### Calculated densities of states near the Fermi level of crystals that contain ruthenium

This table contains calculated densities of states near the Fermi level for 10 crystals that contain ruthenium. Method: PBE. Code: Quantum ESPRESSO. The geometries were taken from a prior relaxation with PBEsol. The column of mean atomic mass is obtained directly from the composition.

\begin{tabular}{lrrr}
\hline
crystal & structure & DOS within 0.2 eV of the Fermi level (states/eV per atom) & mean atomic mass (u) \\
\hline
IrRu5 & P-6m2 & 0.82 & 116 \\
NbRu & CsCl type & 1.54 & 97 \\
Cu2AgRu & P4/mmm & 0.60 & 84 \\
CoRu & CsCl type & 1.72 & 80 \\
Cu3Ru2 & R-3m & 0.76 & 79 \\
Ti2Al3IrRu4 & P4mm & 0.48 & 77 \\
HfTiRuN3 & Imm2 & 0.38 & 62 \\
BaSrRu2O6 & Amm2 & 0.64 & 52 \\
CoRuSi4 & R-3m & 0.36 & 45 \\
KScRu2O6 & P4/mmm & 0.56 & 38 \\
\hline
\end{tabular}

A higher mean atomic mass mostly goes with a higher density of states near the Fermi level in these crystals. Counter to this, IrRu5 combines a higher mean atomic mass than CoRu (116 u against 80 u) with a lower density of states near the Fermi level (0.82 states/eV per atom against 1.72 states/eV per atom). Extremes of density of states near the Fermi level: maximum 1.72 states/eV per atom (CoRu), minimum 0.36 states/eV per atom (CoRuSi4). CoRu (mean atomic mass 80 u) and Cu3Ru2 (mean atomic mass 79 u) are nearly equal in mean atomic mass but not in density of states near the Fermi level, which is 1.72 states/eV per atom for CoRu and 0.76 states/eV per atom for Cu3Ru2.